Calculated band gaps for crystals that contain sulfur

Here are calculated band gaps for 8 crystals that contain sulfur. The calculations were done with MS2 in GPAW 26.7.0. Before these calculations, the structures had been relaxed with PBE+D3(BJ). I took the mean atomic mass straight from the formula, not from the calculations.

| crystal | structure | mean atomic mass (u) | band gap (eV) |
|---|---|---|---|
| VS2 | CdI2 type | 38.4 | 0.00 |
| TiSeS | P3m1 | 53.0 | 0.00 |
| Re2TeSe2S | P3m1 | 115.0 | 0.00 |
| HfSeS | P2/m | 96.5 | 0.55 |
| HfSeS | P3m1 | 96.5 | 0.74 |
| WSeS | P-3m1 | 98.3 | 0.81 |
| Al2SeS | R3m | 41.2 | 1.61 |
| GaS | P6_3mc | 50.9 | 1.75 |

Between band gap and mean atomic mass there is no clear pattern in this table.